For 19 crystals that contain oxygen, the minimum direct gaps were determined by calculation. The method was HSE06@PBE and the code was GPAW 26.7.0. The calculations employ structures relaxed in advance with PBE. Values of the mean atomic mass are derived from the formula rather than from the calculations.

```
crystal             mean atomic mass (u)  minimum direct gap (eV)
Lu2SO2 (P-3m1)                      82.8                    4.223
TaBiO4 (Cmc2_1)                     75.7                    4.674
HfO2 (P6_422)                       70.2                    6.084
PbZrO3 (I4/m)                       69.3                    3.516
KPb2IO6 (Fm-3m)                     67.6                    3.736
Hf3SnO8 (I-42m)                     65.2                    5.351
MgNb2Pb3O9 (P-3m1)                  65.0                    4.113
Ta2O5 (Cmmm)                        63.1                    4.537
La3YO6 (P3m1)                       60.2                    5.933
AlBiO3 (R-3c)                       56.8                    3.671
WMoO6 (P4/n)                        47.0                    2.157
GaInO3 (R-3)                        46.5                    3.171
CsClO4 (F-43m)                      38.7                    7.185
Ca6SiGeO2 (Imm2)                    37.3                    0.817
MgZn3O4 (Amm2)                      35.6                    2.994
SnSiO4 (Pmmm)                       35.1                    3.284
GaHO2 (P2_13)                       25.7                    3.975
Si3GeO8 (Fmm2)                      23.7                    6.347
Mg5ZnO6 (P2/m)                      23.6                    5.434
```

Comparison of the mean atomic mass with the minimum direct gap reveals no consistent trend across these crystals. CsClO4 shows the largest minimum direct gap of the set (7.185 eV). At the other end lies Ca6SiGeO2, with 0.817 eV. Despite an almost identical mean atomic mass, at 70.2 u for HfO2 and 69.3 u for PbZrO3, the two crystals differ markedly in minimum direct gap: 6.084 eV against 3.516 eV.